**Results for crystals of space group P3m1: densities of states near the Fermi level**

For 9 crystals of space group P3m1, the densities of states near the Fermi level were calculated with LDA in VASP. The results are given below. No calculation is needed for the mean atomic mass, which is fixed by the formula.

\begin{tabular}{lrr}
\hline
crystal & DOS within 0.2 eV of the Fermi level (states/eV per atom) & mean atomic mass (u) \\
\hline
Si3C & 0.249 & 24.07 \\
Ti4WCN4 & 0.728 & 44.33 \\
EuSiCO & 0.933 & 52.01 \\
Si2Ge5C & 0.082 & 53.92 \\
CuSbS2 & 0.607 & 62.36 \\
Ti2Cu3Mo & 0.954 & 63.72 \\
MnFe3NiPt & 1.288 & 79.37 \\
Al4Ir2Ru2Mo & 0.745 & 87.83 \\
RhRu & 1.008 & 101.99 \\
\hline
\end{tabular}

Crystals with a higher mean atomic mass tend to have a higher density of states near the Fermi level as well, though not without exception. Compare Si2Ge5C and Ti4WCN4: the mean atomic mass is 53.92 u for Si2Ge5C and 44.33 u for Ti4WCN4, so Si2Ge5C has the higher mean atomic mass. Its density of states near the Fermi level is nevertheless lower, at 0.082 states/eV per atom against 0.728 states/eV per atom. CuSbS2 and EuSiCO also run against the tendency. The mean atomic mass of CuSbS2 is higher, at 62.36 u compared with 52.01 u, but its density of states near the Fermi level, 0.607 states/eV per atom, is lower than that of EuSiCO (0.933 states/eV per atom).

Some of these crystals exist only on paper. Calculations of this kind do not tell whether all of them can be made.